For 13 crystals that contain potassium, the table gives the formation energy, volume per atom, band gap and density. These values come from calculations with PBEsol, carried out in VASP. Band gaps calculated with PBEsol are usually smaller than measured ones. Whether all of these crystals can be made is not something such calculations reveal. Some of them exist only on paper.

| crystal | structure | formation energy (eV/atom) | volume per atom (Å³) | band gap (eV) | density (g/cm³) |
|---|---|---|---|---|---|
| KLaSb | Imm2 | −0.49 | 34.8 | 0.000 | 4.772 |
| KS | rock salt | −0.26 | 31.5 | 0.000 | 1.875 |
| KMgAs | P6_3mc | −0.47 | 32.4 | 0.329 | 2.365 |
| KLi3PbO4 | P-1 | −1.61 | 12.3 | 1.616 | 4.957 |
| KLaTi2O6 | Pmm2 | −3.19 | 11.8 | 1.821 | 5.208 |
| RbK3Hg2O4 | Amm2 | −1.10 | 21.9 | 2.122 | 5.054 |
| CsKNb2O6 | R3m | −2.53 | 13.8 | 2.570 | 5.477 |
| KScO2 | I4_1/amd | −2.51 | 13.8 | 2.582 | 3.495 |
| K3PCl6 | Fm-3m | −1.38 | 29.4 | 2.917 | 2.041 |
| KClF2 | R-3m | −1.71 | 17.4 | 3.312 | 2.691 |
| KBrF6 | R-3 | −1.60 | 15.1 | 3.890 | 3.195 |
| KLiMoO4 | Cm | −2.10 | 16.8 | 4.023 | 2.913 |
| KHF2 | R-3m | −2.33 | 17.0 | 6.706 | 1.912 |

No crystal in the table exceeds KLaSb in volume per atom, which reaches 34.8 Å³ there, and none falls below KLaTi2O6, at 11.8 Å³. The volume per atom and the formation energy tend to move together. A larger volume per atom usually comes with a higher formation energy, but not in every case. The tendency does not always hold. For KHF2 the volume per atom is 17.0 Å³, for KLi3PbO4 it is 12.3 Å³. The formation energy of KHF2 is −2.33 eV/atom, which is lower than the −1.61 eV/atom of KLi3PbO4. KLaSb and KS also fail to follow the pattern. The values 34.8 Å³ and 31.5 Å³ give KLaSb the larger volume per atom, but KLaSb reaches a formation energy of −0.49 eV/atom, which is lower than the −0.26 eV/atom of KS. The 6 crystals that contain oxygen have a mean volume per atom of 15.1 Å³, the others one of 25.4 Å³.